## Calculated density, elastic constant C33 and Debye temperature of crystals of space group R-3m

The table below lists the density, elastic constant C33 and Debye temperature of 7 crystals of space group R-3m. All values were calculated with PET-OMAD-S in UPET.

```
crystal     density (g/cm³)  C33 (GPa)  elastic Debye temperature (K)
TiW4                 16.667        377                         315.48
TaCu                 13.535        298                         225.24
Hf2AsC               11.894        290                         385.14
Sr2Zn4InTl            7.101         64                         177.90
CsYSe2                5.061         74                         226.16
Ge2SeS3               4.545        120                         345.74
Ca2SbI                4.096         39                         200.76
```

- Of all crystals in the table, TiW4 has the highest density, 16.667 g/cm³, while Ca2SbI has the lowest density, 4.096 g/cm³.
- It can be seen that density and elastic constant C33 mostly rise together: the crystals with a higher density usually have a higher elastic constant C33.
- An exception to this tendency is formed by Sr2Zn4InTl and Ge2SeS3. The density of Sr2Zn4InTl is higher (7.101 g/cm³ against 4.545 g/cm³), yet its elastic constant C33 (64 GPa) is lower than that of Ge2SeS3 (120 GPa).